Below are 11 crystals of space group P3m1 that contain carbon. The density of states near the Fermi level and formation energy in the table come from PBE calculations run in Quantum ESPRESSO. The calculations do not produce the mean atomic mass. It is taken from the formula.

| crystal | mean atomic mass (u) | DOS within 0.2 eV of the Fermi level (states/eV per atom) | formation energy (eV/atom) |
|---|---|---|---|
| WSi3C4 | 39.5 | 0.231 | 0.01 |
| Ti2Mo2CN3 | 42.7 | 0.540 | -0.74 |
| SiGe2C | 46.3 | 0.147 | 0.53 |
| Si3Ge4C | 48.3 | 0.066 | 0.33 |
| TiMo3CN3 | 48.7 | 0.585 | -0.51 |
| TiMoC | 51.9 | 0.621 | -0.50 |
| SnGeSiC | 57.9 | 0.064 | 0.39 |
| ZrHfCO | 74.4 | 0.247 | -1.74 |
| GeSn2C | 80.5 | 0.212 | 0.66 |
| Ta2NbCN2 | 82.5 | 0.409 | -0.88 |
| HfWC | 124.8 | 0.322 | -0.44 |

The extremes of the formation energy are GeSn2C at 0.66 eV/atom and ZrHfCO at -1.74 eV/atom. There is a tendency for the formation energy to be lower where the density of states near the Fermi level is higher. TiMoC and ZrHfCO go against this: the density of states near the Fermi level of TiMoC is higher (0.621 states/eV per atom against 0.247 states/eV per atom), yet its formation energy is higher (-0.50 eV/atom against -1.74 eV/atom). The same happens with TiMo3CN3 and Ta2NbCN2. Although TiMo3CN3 has the higher density of states near the Fermi level, 0.585 states/eV per atom against 0.409 states/eV per atom, its formation energy of -0.51 eV/atom is higher than that of Ta2NbCN2, which is -0.88 eV/atom. Averaged over the 4 entries that contain germanium, the formation energy is 0.48 eV/atom. The remaining crystals average -0.69 eV/atom.

Whether every one of these crystals can actually be made is not something these calculations tell you. Some are known only on paper.